### Calculated bulk modulus, maximum zone-centre phonon frequency without LO shift, elastic constant C33 and density of states near the Fermi level for crystals that contain aluminium

This table covers 6 crystals that contain aluminium. It gives their bulk modulus, maximum zone-centre phonon frequency without LO shift, elastic constant C33 and density of states near the Fermi level, calculated with PBEsol. The program was the unnamed code.

\begin{tabular}{lrrrr}
\hline
crystal & bulk modulus (GPa) & max. phonon at Γ, no LO shift (cm⁻¹) & C33 (GPa) & DOS within 0.2 eV of the Fermi level (states/eV per atom) \\
\hline
NbAlC2 (P-6m2) & 229.6 & 594.22 & 490.7 & 0.1 \\
Al3NiAg (P3m1) & 120.9 & 372.83 & 243.8 & 0.2 \\
NbAlC (R3m) & 191.5 & 638.05 & 259.4 & 0.2 \\
AlCu6Rh (P-6m2) & 174.6 & 290.23 & 307.6 & 0.4 \\
ScAl3C3 (P-6m2) & 129.7 & 715.35 & 228.1 & 0.5 \\
TiAlCu (I4mm) & 133.6 & 304.99 & 183.6 & 0.7 \\
\hline
\end{tabular}

The density of states near the Fermi level ranges from 0.1 states/eV per atom for NbAlC2 to 0.7 states/eV per atom for TiAlCu. There is a negative tendency. Where the elastic constant C33 is higher, the density of states near the Fermi level is mostly lower. An exception: AlCu6Rh has a higher elastic constant C33 than Al3NiAg (307.6 GPa against 243.8 GPa). Its density of states near the Fermi level is higher all the same (0.4 states/eV per atom against 0.2 states/eV per atom).